Calculations with optB88-vdW in CP2K 2026.2 supply the formation energy, band gap and lattice parameter a of the 10 crystals of space group I-4 gathered in the following table.

\begin{tabular}{lrrr}
\hline
crystal & formation energy (eV/atom) & band gap (eV) & a (Å) \\
\hline
Na2GaInS4 & -1.06 & 2.0 & 6.4965 \\
LaLuNb2S8 & -1.53 & 0.9 & 6.3228 \\
Zn2SiGeSb4 & 0.02 & 0.0 & 6.2045 \\
ZnAg2SiSe4 & -0.36 & 0.7 & 6.0544 \\
ZnAu2SiSe4 & -0.21 & 0.0 & 5.9510 \\
GaInAg2S4 & -0.60 & 0.5 & 5.8880 \\
GaInAu2S4 & -0.43 & 0.0 & 5.7803 \\
Zn2SiGeAs4 & -0.17 & 0.2 & 5.7465 \\
Li2GaInS4 & -1.16 & 2.3 & 5.6496 \\
ZnCu2SiSe4 & -0.38 & 0.4 & 5.6436 \\
\hline
\end{tabular}

A larger band gap is, for the most part, accompanied by a lower formation energy. Against this tendency, ZnAg2SiSe4 has a larger band gap than GaInAu2S4 (0.7 eV against 0.0 eV) but a higher formation energy (-0.36 eV/atom against -0.43 eV/atom).